For 9 crystals that contain phosphorus, the table gives the densities of states near the Fermi level as calculated with LDA. The calculations were run in SIESTA. The calculations start from structures that were relaxed earlier with PBEsol. No calculation is involved in the mean atomic mass, which is obtained from the formula.

| crystal | DOS within 0.2 eV of the Fermi level (states/eV per atom) | mean atomic mass (u) |
|---|---|---|
| AlBPN (Cm) | 0.13 | 21 |
| Co3P4 (Immm) | 0.69 | 43 |
| GaSbP6 (R3m) | 0.20 | 47 |
| CaFe2AsP (I4mm) | 0.44 | 52 |
| Ni3P (P6_322) | 0.40 | 52 |
| ZnGeAsP (R3m) | 0.08 | 61 |
| BaNi2AsP (I4mm) | 0.75 | 72 |
| YCdPt2P (P4/nmm) | 0.47 | 124 |
| InPt2P (Pmn2_1) | 0.31 | 134 |

There is no clear connection here between the density of states near the Fermi level and the mean atomic mass. The two ends of the density of states near the Fermi level column are BaNi2AsP, whose value of 0.75 states/eV per atom is the highest, and ZnGeAsP, whose value of 0.08 states/eV per atom is the lowest.